How crystals of two elements compare in volume per atom and band gap

Each of the 8 crystals of two elements in this table has its volume per atom and band gap from an RPBE+D4 calculation run in the unnamed code.

```
crystal,volume per atom (Å³),band gap (eV)
CdTe (rock salt),27.06,0.0
MnO (rock salt),11.53,0.1
PbSe (rock salt),28.83,0.4
SnSe (rock salt),26.28,0.7
GaN (rock salt),9.23,0.9
ZnO (wurtzite),12.06,0.9
BaS (rock salt),32.94,2.4
NaF (rock salt),13.58,6.2
```

As far as this table goes, volume per atom and band gap appear unrelated. CdTe has the smallest band gap in the set, 0.0 eV, while that of NaF is the largest, at 6.2 eV.